This table gives calculated band gap and volume per atom for 9 crystals that contain fluorine. All values come from HSE06 calculations that we run in VASP.

\begin{tabular}{lrr}
\hline
crystal & band gap (eV) & volume per atom (Å³) \\
\hline
CdF2 (fluorite) & 5.09 & 13.364 \\
CaCd3F8 (Pm-3m) & 5.65 & 13.447 \\
Cs3TeF (Pm-3m) & 2.95 & 40.493 \\
Li2HfF6 (P-31m) & 9.96 & 10.998 \\
Rb3TeF (Pm-3m) & 2.97 & 34.295 \\
K3TeF (Pm-3m) & 3.29 & 29.608 \\
Ca3CdF8 (Pm-3m) & 7.20 & 13.618 \\
BaNaVF6 (P312) & 3.72 & 16.575 \\
Na3TeF (Pm-3m) & 3.11 & 20.643 \\
\hline
\end{tabular}

The band gap ranges from 2.95 eV for Cs3TeF up to 9.96 eV for Li2HfF6. Most crystals follow one pattern here: the larger the volume per atom, the smaller the band gap. Compared with CdF2, Ca3CdF8 goes against the trend. It has a larger volume per atom, 13.618 Å³ instead of 13.364 Å³, and still its band gap of 7.20 eV is larger than the 5.09 eV of CdF2. The mean band gap is 3.08 eV for the 4 crystals that contain tellurium, compared with 6.32 eV for the rest of the table. The band gap does not move steadily in either direction through the series Na3TeF 3.11 eV, K3TeF 3.29 eV, Rb3TeF 2.97 eV, Cs3TeF 2.95 eV, in which one element moves down its group.